### Data set: transverse speed of sound, elastic constant C33 and Poisson's ratio of crystals of space group R-3m

VASP was used with LDA to calculate the transverse speed of sound, elastic constant C33 and Poisson's ratio of the 20 crystals of space group R-3m tabulated below.

```
crystal    transverse speed of sound (km/s)  C33 (GPa)  Poisson's ratio
CuScO2                                 3.15      429.0           0.3668
AgBiF4                                 1.82       91.3           0.3656
AlGaAu2O4                              2.63      529.4           0.3418
LiBiF4                                 1.82       47.5           0.3392
NaAsF4                                 2.65       91.4           0.3311
NaInF4                                 2.60       95.8           0.3114
CdGeN2                                 3.29      386.8           0.3095
NaBiF4                                 2.15       64.7           0.2939
SrMgO2                                 3.70      260.6           0.2777
Sn2SeS                                 2.41       88.9           0.2712
CsYTe2                                 1.86       62.7           0.2605
RbYTe2                                 1.95       56.2           0.2558
NaInO2                                 3.30      155.1           0.2556
Sr2NCl                                 2.86      102.2           0.2555
Si3Sn                                  3.52      148.3           0.2541
Mg3ZnO4                                4.95      362.2           0.2445
Ca2AsI                                 2.40       57.2           0.2418
Ca2PI                                  2.68       62.7           0.2401
LiAlTe2                                2.43       61.6           0.2083
LiAlSe2                                3.07       87.7           0.2044
```

The highest elastic constant C33 in the table belongs to AlGaAu2O4 (529.4 GPa), and the lowest to LiBiF4 (47.5 GPa). Sorting the table by transverse speed of sound shows that the elastic constant C33 is mostly higher where the transverse speed of sound is higher, though not in every case. Si3Sn and AlGaAu2O4 go against this tendency. The transverse speed of sound of Si3Sn is higher (3.52 km/s compared with 2.63 km/s), but its elastic constant C33, at 148.3 GPa, is lower than the 529.4 GPa of AlGaAu2O4. LiAlTe2 and AgBiF4 also run against the trend. At 2.43 km/s, the transverse speed of sound of LiAlTe2 is higher than that of AgBiF4, which is 1.82 km/s. Even so, LiAlTe2 has the lower elastic constant C33: 61.6 GPa, compared with 91.3 GPa for AgBiF4.